I computed shear modulus and Debye temperature for 13 crystals that contain sulfur with PET-OMAD-S, using UPET. The results are in the table. The mean atomic mass is not computed. I derived it from the formula.

| crystal | mean atomic mass (u) | shear modulus (GPa) | elastic Debye temperature (K) |
|---|---|---|---|
| Bi8Se3S (P3m1) | 161.7 | 14 | 134.83 |
| CdPb3Te2SeS (P1) | 137.5 | 20 | 172.56 |
| Cd4Se3S (P-4m2) | 89.8 | 15 | 184.55 |
| CsInS2 (R-3m) | 78.0 | 21 | 230.06 |
| MgZn5Te3S3 (P31m) | 69.2 | 22 | 248.57 |
| BeHgS2 (R3m) | 68.4 | 30 | 279.78 |
| LaY3S4 (Pm-3m) | 66.7 | 35 | 314.44 |
| K3NaAg8S6 (Cm) | 66.4 | 10 | 164.69 |
| Al2GaAg3S6 (P31m) | 53.3 | 31 | 320.31 |
| RbCuS2 (Cmcm) | 53.3 | 5 | 144.35 |
| MgAl3InCdS8 (R3m) | 42.1 | 31 | 365.09 |
| Ti5S4 (I4/m) | 40.8 | 60 | 494.27 |
| K7NaS4 (P-43m) | 35.4 | 10 | 240.68 |

Of all entries, Ti5S4 has the highest shear modulus (60 GPa) and RbCuS2 the lowest (5 GPa). Crystals with a higher shear modulus mostly have a higher Debye temperature too. One exception: CdPb3Te2SeS has a higher shear modulus than K7NaS4, 20 GPa against 10 GPa, but its Debye temperature is lower, 172.56 K against 240.68 K.